## Table of Poisson's ratio and minimum optical phonon frequency for crystals that contain nickel

The table covers 12 crystals that contain nickel. For each one it lists the Poisson's ratio and minimum optical phonon frequency, as calculated in SevenNet with SevenNet-0.

```
crystal       structure  Poisson's ratio  min. optical phonon at Γ (cm⁻¹)
Zr3Ni2PdSi3        P3m1           0.4280                             62.1
In5Ni4Cu           P4/m           0.4478                             45.3
MnFeCoNi5          Pmmm           0.3322                            111.7
Fe2Co3Ni6Pt          Pm           0.3738                             65.4
Ni2IrSi6          P-3m1           0.4736                             24.1
CoNi2Pt            Pmm2           0.3597                             98.8
FeNi3        Cu3Au type           0.3583                            193.1
Hf2TaNi2Si3          Cm           0.3809                             51.4
NiAgIr2            P4mm           0.3534                             81.7
MnCoNi6          P4/mmm           0.3427                            132.3
Fe3Co2Ni7         P-4m2           0.3597                             84.1
MnNi2Pt            P2/m           0.3538                             37.9
```

Of all the crystals listed, FeNi3 has the highest minimum optical phonon frequency (193.1 cm⁻¹) and Ni2IrSi6 the lowest (24.1 cm⁻¹). In most cases, going to a crystal with a higher minimum optical phonon frequency brings a lower Poisson's ratio. The tendency does not hold everywhere. Take Fe2Co3Ni6Pt and MnNi2Pt: Fe2Co3Ni6Pt has the higher minimum optical phonon frequency, 65.4 cm⁻¹ against 37.9 cm⁻¹, but its Poisson's ratio of 0.3738 is higher than the 0.3538 of MnNi2Pt. CoNi2Pt and NiAgIr2 form another exception. CoNi2Pt has the higher minimum optical phonon frequency (98.8 cm⁻¹ against 81.7 cm⁻¹), yet its Poisson's ratio is higher, with 0.3597 compared with 0.3534 for NiAgIr2. If we split the table, the 3 crystals that contain silicon average 45.9 cm⁻¹ in minimum optical phonon frequency, and the rest average 94.5 cm⁻¹.